The table lists 6 crystals that contain sodium together with their band gaps, as calculated with G0W0@PBEsol in VASP 6.6.1. Before these calculations, we relaxed all structures with LDA. We did not calculate the mean atomic mass. It is simply worked out from the formula.

| crystal | structure | mean atomic mass (u) | band gap (eV) |
|---|---|---|---|
| NaTaO3 | cubic perovskite | 50.4 | 3.697 |
| NaNbO3 | R3c | 32.8 | 4.268 |
| NaYF4 | R-3m | 31.3 | 10.580 |
| NaYAsBr | R3m | 66.7 | 2.850 |
| NaBiO3 | R3c | 56.0 | 1.435 |
| Na3ClO | Pm-3m | 24.1 | 4.406 |

The band gap is largest for NaYF4 and smallest for NaBiO3, with values of 10.580 eV and 1.435 eV. As a rough rule here, the higher the mean atomic mass, the smaller the band gap. The trend does not hold for NaYF4 compared with Na3ClO. With 31.3 u against 24.1 u, NaYF4 has the higher mean atomic mass, but its band gap of 10.580 eV is larger than that of Na3ClO, which is 4.406 eV.